**Table of band gaps for crystals that contain cadmium**

The band gaps of 9 crystals that contain cadmium were calculated with LDA, using Elk 10.4.9, and are given in the table. All structures had been relaxed with PBE+D3(BJ) before these calculations. The mean atomic mass column comes from the formula, not from the calculations.

```
crystal,structure,mean atomic mass (u),band gap (eV)
ZnCd2I6,P-3m1,117,1.6
ZnCdTeSe,Pmm2,96,0.3
CaCdBr4,P2/m,79,2.7
CdHgCl4,P-4m2,76,1.6
CdS,WC type,72,0.0
CdCl2,CdI2 type,61,3.2
CdCl2,P4_2/nmc,61,2.4
CdCl2,R-3m,61,3.1
CaCdCl4,P2/m,49,3.5
```

CaCdCl4 has the largest band gap at 3.5 eV. CdS has the smallest band gap at 0.0 eV. A larger band gap generally goes with a lower mean atomic mass here, though not in every case.

ZnCd2I6 and CdS go against this: ZnCd2I6 has the larger band gap (1.6 eV against 0.0 eV) but the higher mean atomic mass (117 u against 72 u). For the 5 crystals that contain chlorine, mean band gap is 2.8 eV. For all others it is 1.2 eV.